For 11 point defects in crystals that contain manganese, the outward shift of the neighbours and maximum shift of a host atom were obtained from PBE calculations carried out in VASP, and the results are compiled below.

```
crystal    crystal structure                                       defect  mean outward shift of neighbours (Å)  max. shift of a host atom (Å)
CaMn2O4                 C2/c   Mn vacancy (site 1 of 2), cell of 27 atoms                                  0.42                          1.311
Cs2MnNiI6              P-3m1                  I vacancy, cell of 29 atoms                                  0.37                          0.503
MnCoF4                  Cmm2                 Co vacancy, cell of 23 atoms                                  0.26                          0.345
Ba2MnMoO6              Fm-3m                 Ba vacancy, cell of 29 atoms                                  0.05                          0.300
Mn3Cd2O8              P6_3mc   Cd vacancy (6-fold site), cell of 25 atoms                                  0.10                          0.139
MnCr2O4               spinel                 Mn vacancy, cell of 27 atoms                                  0.12                          0.125
MnIn2FeO6              P-6m2   O vacancy (next to 3 Mn), cell of 29 atoms                                  0.12                          0.115
Mn3Si                  Fm-3m  Mn vacancy (next to 8 Mn), cell of 31 atoms                                 −0.10                          0.099
NbMn2Al              Heusler          Mn-on-Al antisite, cell of 32 atoms                                 −0.07                          0.073
MnB2                  P6/mmm                  B vacancy, cell of 23 atoms                                 −0.05                          0.055
MnFePd6                Fm-3m          Pd-on-Mn antisite, cell of 32 atoms                                  0.02                          0.019
```

In most cases, the maximum shift of a host atom is larger where the outward shift of the neighbours is larger. An exception is provided by the Pd-on-Mn antisite in MnFePd6 and the Mn vacancy in Mn3Si: the Pd-on-Mn antisite in MnFePd6 has the larger outward shift of the neighbours (0.02 Å against −0.10 Å), yet its maximum shift of a host atom is smaller (0.019 Å against 0.099 Å). The upper end of the outward shift of the neighbours range is occupied by the Mn vacancy in CaMn2O4 (0.42 Å) and the lower end by the Mn vacancy in Mn3Si (−0.10 Å).